The table lists the mean nearest-neighbour distance, maximum zone-centre phonon frequency without LO shift, formation energy and minimum optical phonon frequency of 15 crystals of space group R-3m, calculated with PET-MAD-S 1.6 in UPET.

| crystal | mean nearest-neighbour distance (Å) | max. phonon at Γ, no LO shift (cm⁻¹) | formation energy (eV/atom) | min. optical phonon at Γ (cm⁻¹) |
|---|---|---|---|---|
| Lu2Y | 3.421 | 108.74 | 0.030 | 45.7 |
| In2TeSe | 2.996 | 127.91 | -0.472 | 41.0 |
| SrPbCl4 | 3.029 | 184.40 | -2.143 | 44.0 |
| AuPd | 2.824 | 187.54 | -0.050 | 92.1 |
| Zn6InBi | 2.663 | 206.44 | 0.127 | -41.8 |
| LiSbS2 | 2.715 | 279.78 | -0.761 | -44.6 |
| BaSrF4 | 2.539 | 305.43 | -4.234 | 81.3 |
| Mg4AlSb | 2.801 | 316.84 | -0.168 | 78.5 |
| SrMgF4 | 2.183 | 423.19 | -3.902 | -118.9 |
| Zr3HfN4 | 2.276 | 494.30 | -1.966 | 100.2 |
| Ge3N2 | 2.178 | 550.61 | 0.616 | -176.7 |
| AlGaAu6F12 | 2.035 | 610.89 | -1.517 | -101.4 |
| Zr2Ti2CN3 | 2.207 | 619.79 | -1.726 | 135.3 |
| Y2Ga5N7 | 2.189 | 676.36 | -0.609 | -72.0 |
| ScTiH4 | 1.940 | 1367.02 | -0.603 | 215.0 |

No crystal in the table has a formation energy above that of Ge3N2, which is 0.616 eV/atom, and none has one below that of BaSrF4, which is -4.234 eV/atom. No clear connection between the maximum zone-centre phonon frequency without LO shift and the formation energy can be read from this table.

Negative entries in the phonon table are the way imaginary frequencies are written. Where one appears, the structure is not stable as given.